Listed below are the mean nearest-neighbour distance, density and effective hole mass of 7 crystals that contain tellurium, as calculated with PBE+D3(BJ) in VASP.

```
crystal,structure,mean nearest-neighbour distance (Å),density (g/cm³),hole mass (mₑ)
W4TeS7,P3m1,2.4370,8.3,0.944
W2TeS3,Pmn2_1,2.4580,8.5,0.828
W2TeS3,Imm2,2.4581,8.5,1.485
W2TeSe3,C2/m,2.5659,9.7,0.963
Bi4Sb4TeSe5S6,Pm,2.7911,6.4,0.460
Sb2TeSI2,Pmn2_1,2.8189,5.7,0.733
Bi2Sb6Te6SeS5,Pm,2.8718,6.4,0.262
```

Crystals with a larger effective hole mass mostly have a higher density as well. Sb2TeSI2 and Bi2Sb6Te6SeS5 go against this tendency. With an effective hole mass of 0.733 mₑ, Sb2TeSI2 is above Bi2Sb6Te6SeS5 (0.262 mₑ), while the density of Sb2TeSI2, 5.7 g/cm³, is lower than that of Bi2Sb6Te6SeS5, 6.4 g/cm³. Splitting the table helps here: the 4 crystals that contain tungsten have an average effective hole mass of 1.055 mₑ, the other crystals one of 0.485 mₑ.